Films with (110) faces and their ionisation energy, electron affinity and minimum direct gap

This table gives calculated ionisation energy, electron affinity and minimum direct gap for 13 films with (110) faces. All values come from HSE06 calculations that we run in the unnamed code. The crystal structures come from an earlier relaxation with PBEsol.

| crystal | crystal structure | film | ionisation energy (eV) | electron affinity (eV) | minimum direct gap (eV) |
|---|---|---|---|---|---|
| HfO2(110) | – | 11 Å, O at the surface | 6.613 | 1.409 | 5.3 |
| TiO2(110) | I4_1/amd | 6.7 Å | 7.492 | 3.725 | 3.8 |
| Ca3CdO4(110) | P4/mmm | 11.9 Å | 4.898 | 1.650 | 3.6 |
| GaP(110) | zinc blende | 3.8 Å | 6.052 | 3.490 | 2.8 |
| CuCl(110) | zinc blende | 9.4 Å | 6.417 | 3.671 | 2.7 |
| AlP(110) | zinc blende | 7.7 Å | 6.319 | 4.217 | 2.5 |
| YSc2N3(110) | I4/mmm | 6.9 Å | 3.655 | 2.541 | 1.1 |
| In2PN(110) | Pmc2_1 | 16.6 Å | 5.627 | 4.592 | 1.1 |
| BaSrBiCl(110) | P4/mmm | 13.2 Å | 3.583 | 2.745 | 0.8 |
| Cu4SeO(110) | P-43m | 9.9 Å | 5.870 | 5.186 | 0.7 |
| Hf2SO3(110) | – | 11 Å, S at the surface | 4.077 | 3.530 | 0.7 |
| TiNiGe(110) | – | 8 Å, Ge at the surface | 4.261 | 3.829 | 0.5 |
| YNiBi(110) | half-Heusler | 9.0 Å | 3.516 | 3.202 | 0.3 |

HfO2(110) has the largest minimum direct gap in the table (5.3 eV), and YNiBi(110) has the smallest minimum direct gap (0.3 eV). The minimum direct gap and the ionisation energy mostly rise together: a larger minimum direct gap usually comes with a higher ionisation energy. Ca3CdO4(110) does not follow this trend. Its minimum direct gap is larger than that of AlP(110) (3.6 eV against 2.5 eV), but its ionisation energy is lower (4.898 eV against 6.319 eV). The same happens with YSc2N3(110) and Cu4SeO(110). YSc2N3(110) has the larger minimum direct gap, at 1.1 eV compared with 0.7 eV for Cu4SeO(110), but its ionisation energy is lower, at 3.655 eV against 5.870 eV.